# Notes on change in volume per atom and distance to the site's neighbours in point defects in crystals that contain tin

The table lists change in volume per atom and distance to the site's neighbours for 11 point defects in crystals that contain tin, all calculated with PBE in Quantum ESPRESSO.

| crystal | crystal structure | defect | change in volume (%) | mean distance to neighbours (Å) |
|---|---|---|---|---|
| SnPb4S5 | R-3m | 20% Br | 5.7 | 3.312 |
| Si6Ge5Sn | P3m1 | 5.56% Ga | 0.2 | 2.459 |
| Si2GeSnO8 | Pmmm | Bi-doped, cell of 48 atoms | 2.3 | 2.126 |
| SnS2 | Fd-3m | Br-doped, cell of 24 atoms | 1.9 | 2.925 |
| La3Sn | Cu3Au type | Bi-doped, cell of 32 atoms | 0.3 | 3.600 |
| SiSn3O8 | R-3 | Cl-doped, cell of 24 atoms | 12.0 | 2.461 |
| Sn4PbSe5 | I4/mmm | 4% As | -0.1 | 2.950 |
| Sr2TiSnO6 | I4/m | Ag-doped, cell of 40 atoms | -0.3 | 2.886 |
| Si7GeSn2 | Cm | 3.57% B | -2.4 | 2.186 |
| Zn3Sn2PbP6 | P-4m2 | Se-doped, cell of 24 atoms | 2.4 | 2.650 |
| Sr3Ti2SnO9 | P4/mmm | P-doped, cell of 30 atoms | 15.4 | 2.680 |

Range of change in volume per atom: from -2.4 % for Si7GeSn2 with 3.57% B up to 15.4 % for P-doped Sr3Ti2SnO9. In this table the distance to the site's neighbours and the change in volume per atom show no clear relation. Although Se-doped Zn3Sn2PbP6 and P-doped Sr3Ti2SnO9 are close in distance to the site's neighbours, at 2.650 Å and 2.680 Å, their changes in volume per atom of 2.4 % and 15.4 % are well apart.